Below are 9 crystals that contain selenium. For each one, the table shows the formation energy, density and band gap that come out of our vdW-DF-cx calculations in SIESTA 5.4.2.

| crystal | formation energy (eV/atom) | density (g/cm³) | band gap (eV) |
|---|---|---|---|
| SnTeSe (P6_3mc) | −0.12 | 6.31 | 0.000 |
| WMoTeSe3 (P3m1) | −0.48 | 8.30 | 0.698 |
| NbTeSe (P6_3mc) | −0.65 | 6.74 | 0.000 |
| NbMoSe4 (Cm) | −0.78 | 6.66 | 0.000 |
| ZrMoSe4 (P-6m2) | −0.93 | 6.21 | 0.000 |
| InBiSeO2 (I4mm) | −1.05 | 8.13 | 0.000 |
| NbSe2F (Amm2) | −1.12 | 4.16 | 0.000 |
| NbCuSe2O7 (Cmcm) | −1.21 | 4.93 | 0.229 |
| NaNbSe2O7 (Cmcm) | −1.55 | 4.23 | 2.394 |

Density and formation energy tend to move together here: a higher density usually comes with a higher formation energy. One exception shows up with InBiSeO2 and SnTeSe: InBiSeO2 has the higher density (8.13 g/cm³ against 6.31 g/cm³), and still its formation energy is lower, −1.05 eV/atom against −0.12 eV/atom. Group the 5 crystals that contain niobium together, and their mean density comes to 5.34 g/cm³. The rest come to 7.24 g/cm³. WMoTeSe3 has the highest density in the table, 8.30 g/cm³, and NbSe2F has the lowest, 4.16 g/cm³. Compare SnTeSe and ZrMoSe4. Their density is nearly equal (6.31 g/cm³ and 6.21 g/cm³), while their formation energy is clearly apart (−0.12 eV/atom and −0.93 eV/atom).